## Minimum direct gaps computed for crystals of space group R3m

This table lists the minimum direct gaps of 8 crystals of space group R3m, calculated with PW91 in Quantum ESPRESSO. All calculations start from structures previously relaxed with PBE. The mean atomic mass is determined by the formula and is therefore independent of the method used.

```
crystal,mean atomic mass (u),minimum direct gap (eV)
Si4SnC5,29.11,2.64
CdPb6Te5Se2,153.68,1.06
GaAl3As4,56.29,1.04
Si4PbC5,37.96,0.98
Zn3GaInO6,43.33,0.98
Mg2AsI,62.61,0.73
Al2SbAs,62.66,0.37
GaCuS2,49.35,0.24
```

The minimum direct gap does not follow the mean atomic mass in any evident way within this set. Of the crystals listed, Si4SnC5 has the largest minimum direct gap (2.64 eV) and GaCuS2 the smallest (0.24 eV).